Results for crystals that contain magnesium: effective electron mass and band gap

The following table holds results for 12 crystals that contain magnesium, namely their effective electron mass and band gap. These were computed with PBEsol in GPAW. The mean atomic mass in the table is not a result of the calculations. It follows directly from the chemical formula.

```
crystal                mean atomic mass (u)  electron mass (mₑ)  band gap (eV)
MgCd3Te2Se2 (Pm)                       96.8                0.08           0.46
MgZnTe2 (P-4m2)                        86.2                0.13           1.55
Mg5Te4Se (I-4)                         71.1                0.17           2.30
MgCuAgSiSe4 (I-4)                      67.5                0.11           0.65
Mg2AlTlCl8 (Cmmm)                      47.0                0.65           3.25
MgAlIn3CdO8 (R3m)                      45.4                0.23           1.61
Mg2ZrHfO6 (P4/mmm)                     41.4                0.24           0.80
MgSc4ZnS8 (F-43m)                      37.6                0.35           0.87
LiMgAs (half-Heusler)                  35.4                0.30           1.25
Mg4ZnCdO6 (P-3m1)                      30.9                0.36           2.21
RbNaMg2F6 (P4/mmm)                     27.1                0.52           6.51
Mg3ZnF8 (Pmmm)                         24.2                0.55           5.32
```

In this table, a larger band gap mostly goes along with a larger effective electron mass. MgSc4ZnS8 and Mg5Te4Se are one counterexample. The band gap of Mg5Te4Se (2.30 eV) is larger than that of MgSc4ZnS8 (0.87 eV), but the effective electron mass of Mg5Te4Se (0.17 mₑ) is smaller than that of MgSc4ZnS8 (0.35 mₑ). The largest band gap in the table belongs to RbNaMg2F6 (6.51 eV), and the smallest to MgCd3Te2Se2 (0.46 eV).